Table of defect formation energy, outward shift of the neighbours and maximum shift of a host atom for point defects in crystals that contain arsenic

The table below lists defect formation energy, outward shift of the neighbours and maximum shift of a host atom for 14 point defects in crystals that contain arsenic. All values were calculated with LDA in VASP 6.6.1.

| crystal | crystal structure | defect | defect formation energy (eV) | mean outward shift of neighbours (Å) | max. shift of a host atom (Å) |
|---|---|---|---|---|---|
| Ga3AsP2 | I-4m2 | Ga vacancy (next to 4 P), cell of 29 atoms | 4.20 | −0.20 | 0.20 |
| Al4AsP3 | Amm2 | P vacancy (site 2 of 2), −1.2% biaxial strain in the (001) plane, cell of 31 atoms | 3.99 | −0.14 | 0.43 |
| Al4SbAs2P | R3m | As vacancy (site 1 of 2), cell of 31 atoms | 3.69 | −0.27 | 0.42 |
| Al6Sb2As3P | Pmm2 | As vacancy (site 2 of 3), cell of 23 atoms | 3.40 | −0.12 | 1.05 |
| KFe2As2 | I4/mmm | As vacancy, cell of 24 atoms | 3.14 | −0.16 | 0.18 |
| As2Se3 | – | As vacancy (6-fold site), sheet, cell of 29 atoms | 2.27 | −0.15 | 0.87 |
| Al2InSb2As | I-4m2 | Sb-on-Al antisite, cell of 30 atoms | 1.53 | 0.24 | 0.43 |
| Al5GaSb4As2 | C2 | As-on-Al antisite (site 2 of 5), cell of 36 atoms | 1.48 | 0.10 | 0.12 |
| Ga3SbAsP | P3m1 | Ga vacancy (next to 1 As and 3 Sb), cell of 23 atoms | 1.48 | −0.37 | 0.40 |
| Al5SbAs3P | R3m | Sb-on-P antisite, cell of 40 atoms | 1.00 | 0.18 | 0.22 |
| Ga2SbAs | P-4m2 | Sb-on-As antisite (site 1 of 2), cell of 24 atoms | 0.39 | 0.12 | 0.14 |
| In2SbAs3 | P-6m2 | Sb-on-As antisite (next to 3 In and 3 Sb), cell of 24 atoms | 0.15 | 0.10 | 0.12 |
| In5SbAs2P2 | R3m | P-on-As antisite (site 2 of 2), cell of 30 atoms | 0.01 | −0.06 | 0.06 |
| Ga3Sb2As | P3m1 | As-on-Sb antisite (site 1 of 2), +3% biaxial strain in the (0001) plane, cell of 24 atoms | −0.15 | −0.12 | 0.15 |

Crystals with a larger maximum shift of a host atom mostly have a higher defect formation energy as well. It is a tendency, not a strict rule. The As vacancy in As2Se3 is one case that doesn't fit. Its maximum shift of a host atom of 0.87 Å is larger than the 0.20 Å of the Ga vacancy in Ga3AsP2. Its defect formation energy of 2.27 eV is lower than the 4.20 eV of the Ga vacancy in Ga3AsP2.

Another exception is the Ga vacancy in Ga3SbAsP compared with the As vacancy in KFe2As2. The Ga vacancy in Ga3SbAsP has the larger maximum shift of a host atom, at 0.40 Å against 0.18 Å. Its defect formation energy is nonetheless lower, at 1.48 eV against 3.14 eV for the As vacancy in KFe2As2. The maximum shift of a host atom ranges from 0.06 Å for the P-on-As antisite in In5SbAs2P2 to 1.05 Å for the As vacancy in Al6Sb2As3P. Each defect is neutral. Its energy is for atoms exchanged with the pure elements.